The table holds calculated formation energy and density of states near the Fermi level. It covers 8 crystals of space group Fm-3m. The method is PBEsol, and the program is GPAW 26.7.0. The column of mean atomic mass comes from the chemical formula alone.

\begin{tabular}{lrrr}
\hline
crystal & mean atomic mass (u) & formation energy (eV/atom) & DOS within 0.2 eV of the Fermi level (states/eV per atom) \\
\hline
K2GaAgH6 & 26 & -0.086 & 0.101 \\
CaFe2GeO6 & 32 & -1.473 & 0.243 \\
Sr2CuBiO6 & 54 & -1.622 & 0.259 \\
Mg2ScTaS6 & 47 & -0.766 & 0.375 \\
ZrNbCl6 & 50 & -1.426 & 0.619 \\
MnFeNi6 & 58 & -0.089 & 0.791 \\
Ti2Ga6C & 58 & 0.229 & 0.819 \\
MgNb3 & 76 & 0.307 & 1.117 \\
\hline
\end{tabular}

The density of states near the Fermi level ranges from 0.101 states/eV per atom for K2GaAgH6 to 1.117 states/eV per atom for MgNb3. The densities of states near the Fermi level mostly follow the mean atomic masses. A crystal with a higher mean atomic mass usually has a higher density of states near the Fermi level. Compare Sr2CuBiO6 with Mg2ScTaS6. The mean atomic mass of Sr2CuBiO6, 54 u, is higher than the 47 u of Mg2ScTaS6. The density of states near the Fermi level of Sr2CuBiO6, 0.259 states/eV per atom, is lower than the 0.375 states/eV per atom of Mg2ScTaS6. This goes against the tendency.